### Crystals of four elements: density, maximum zone-centre phonon frequency without LO shift, mean nearest-neighbour distance and formation energy

Below are density, maximum zone-centre phonon frequency without LO shift, mean nearest-neighbour distance and formation energy of 6 crystals of four elements, all computed with SevenNet-0 in SevenNet 0.13.0.

| crystal | density (g/cm³) | max. phonon at Γ, no LO shift (cm⁻¹) | mean nearest-neighbour distance (Å) | formation energy (eV/atom) |
|---|---|---|---|---|
| MgGa2N2F2 (F-43m) | 4.3 | 590 | 1.975 | -1.173 |
| NbInSn2O6 (Amm2) | 5.8 | 713 | 2.016 | -1.780 |
| ZrTi2PbO6 (P4/mmm) | 6.8 | 744 | 2.089 | -2.448 |
| Sr2TaSbO6 (I4/m) | 6.5 | 719 | 2.157 | -2.538 |
| YSc2Ga2N5 (R3m) | 5.7 | 657 | 2.222 | -1.110 |
| AlGa2InS6 (R3) | 4.1 | 335 | 2.417 | -0.596 |

Maximum zone-centre phonon frequency without LO shift ranges from 335 cm⁻¹ for AlGa2InS6 to 744 cm⁻¹ for ZrTi2PbO6. Every crystal holds the same rank in density as in maximum zone-centre phonon frequency without LO shift.